**Computed Young's modulus, volume per atom, density and bulk modulus for crystals that contain platinum**

Calculations with PBE, carried out in VASP, provide the Young's modulus, volume per atom, density and bulk modulus of the 6 crystals that contain platinum listed in the table below.

```
crystal,Young's modulus (GPa),volume per atom (Å³),density (g/cm³),bulk modulus (GPa)
HfPtGe (half-Heusler),161.2,19.585,12.61,150.2
Cd2Pt (antifluorite),42.1,22.495,10.33,81.0
MnPtAs (half-Heusler),51.3,18.083,9.95,121.1
CoPtSi2 (Pmc2_1),244.7,13.457,9.57,187.0
MnPtSi (half-Heusler),80.8,16.325,9.43,139.5
Al2Pt (antifluorite),106.9,17.503,7.88,130.1
```

The largest volume per atom in the table belongs to Cd2Pt, at 22.495 Å³, while the smallest is that of CoPtSi2, at 13.457 Å³. The volume per atom and the density tend to increase together: crystals with a larger volume per atom mostly show a higher density.

Al2Pt departs from this tendency: its volume per atom is larger than that of CoPtSi2 (17.503 Å³ against 13.457 Å³), yet its density is lower (7.88 g/cm³ against 9.57 g/cm³). For any crystal, the density equals the mean atomic mass, in u, divided by the volume per atom, in Å³, multiplied by 1.6605 to obtain a value in g/cm³.